The following table covers 15 crystals of three elements. Their band gaps are not measured values but results of HSE06 calculations that I carried out with VASP. Before these calculations, I relaxed the crystal structures with PBE+D3(BJ). The mean atomic mass is fixed by the formula of each crystal and is therefore not a calculated result.

```
crystal	band gap (eV)	mean atomic mass (u)
WMoTe4 (Cm)	1.1	131.70
WTeSe (P6_3mc)	1.1	130.14
InSbSe3 (R3m)	0.6	94.70
W2SeS3 (Pmm2)	1.4	90.47
Hf3SeS5 (P31m)	1.5	86.08
ZnCdBr4 (C2/m)	4.1	82.90
PtSO (R3m)	2.3	81.05
HfSiS (P4/nmm)	0.0	79.55
PtSnS4 (P-3m1)	1.3	73.67
Hf2TiS6 (P-3m1)	1.0	66.36
MoAsF (R3m)	1.9	63.29
HfCdCl6 (R3)	5.0	62.95
InAgCl4 (C2/m)	3.2	60.75
ZnSnO2 (P4mm)	2.3	54.02
Al2SbP (P-6m2)	0.0	51.67
```

Across this set, the mean atomic mass gives no reliable indication of the band gap. The mean atomic mass does not separate MoAsF and HfCdCl6 (63.29 u against 62.95 u), but the band gap does, at 1.9 eV and 5.0 eV.